## Minimum direct gaps in a set of crystals that contain magnesium

The minimum direct gaps shown here for 9 crystals that contain magnesium were obtained by calculation, with PBE+U as the method and VASP 6.6.1 as the program. For the structures themselves we relied on a previous relaxation with PBE. The mean atomic mass is not a calculated result. It follows directly from the formula.

```
crystal	structure	minimum direct gap (eV)	mean atomic mass (u)
MgZnO2	Pmn2_1	2.3	30.4
Mg2Cd3S5	R3m	1.6	54.6
Mg3Zn2O5	R-3m	2.8	28.4
MgCO3	R-3c	5.6	16.9
La2MgTiO6	R-3	3.8	44.6
MgZnSeS	P3m1	2.1	50.2
MgTi2ZnO6	R3	3.9	28.1
MgZnO2	Cmmm	2.4	30.4
MgH4BrClO2	Cm	4.5	19.5
```

No crystal in the table exceeds MgCO3 in minimum direct gap, which reaches 5.6 eV there, and none falls below Mg2Cd3S5, at 1.6 eV. If we compare the mean atomic mass with the minimum direct gap, the one generally rises as the other falls, though not in every case. La2MgTiO6 does not fit this tendency: its mean atomic mass is higher than that of MgZnO2 (Pmn2_1) (44.6 u against 30.4 u), yet its minimum direct gap is larger (3.8 eV against 2.3 eV). If we separate out the 5 crystals that contain zinc, their mean minimum direct gap is 2.7 eV, against 3.9 eV for the rest.